We computed the density, maximum zone-centre phonon frequency without LO shift, minimum optical phonon frequency and formation energy of 17 crystals that contain titanium with PBE in VASP. The values are listed below.

```
crystal	density (g/cm³)	max. phonon at Γ, no LO shift (cm⁻¹)	min. optical phonon at Γ (cm⁻¹)	formation energy (eV/atom)
TiPbSO2 (P4/mmm)	6.742	373.66	-338.00	-1.73
Sr2TiSnO6 (P4/mmm)	5.561	764.08	-229.74	-2.66
Ti5SiN8 (F-43m)	4.274	827.25	-226.00	-1.26
ZrHfTiO6 (P3m1)	7.261	607.80	-182.57	-3.20
TiGe2SnO6 (Pmm2)	4.866	846.50	-138.53	-1.68
SrTiO3 (I4/mcm)	4.984	789.77	-132.31	-3.16
TiPdPt2 (P4mm)	14.560	260.14	65.25	-0.48
TiGeO4 (Cmmm)	4.980	771.59	66.46	-2.32
Sr2HfTiO6 (Amm2)	6.156	750.33	73.87	-3.26
MgTiO3 (C2/c)	3.129	850.91	75.57	-2.91
Ti4Si3Ge (P2/m)	4.796	378.64	85.98	-0.51
LaTiAsO6 (P312)	5.083	669.09	103.10	-2.56
HfTi3O8 (P2)	5.674	782.55	106.09	-3.16
TiTaCo2 (P4/mmm)	10.657	271.35	114.29	-0.28
CaTiO3 (P4mm)	3.541	715.61	139.30	-3.12
HfTi2C3 (P-3m1)	7.810	680.07	159.72	-0.89
Ti2CN (P-3m1)	5.076	719.88	233.65	-1.13
```

The highest density in the table belongs to TiPdPt2, with 14.560 g/cm³, and the lowest density to MgTiO3, with 3.129 g/cm³. Looking down the table, one sees that the density mostly runs opposite to the maximum zone-centre phonon frequency without LO shift: crystals with a higher maximum zone-centre phonon frequency without LO shift usually have a lower density.

The trend does not hold for HfTi3O8 and Ti4Si3Ge. Although HfTi3O8 has the higher maximum zone-centre phonon frequency without LO shift of the two (782.55 cm⁻¹ against 378.64 cm⁻¹), its density is higher than that of Ti4Si3Ge (5.674 g/cm³ against 4.796 g/cm³). Averaged over the 11 crystals that contain oxygen, the density is 5.271 g/cm³. For the others, the mean is 7.862 g/cm³.

A negative frequency in this table is to be read as an imaginary one. This indicates that the structure, as given, is not a stable form.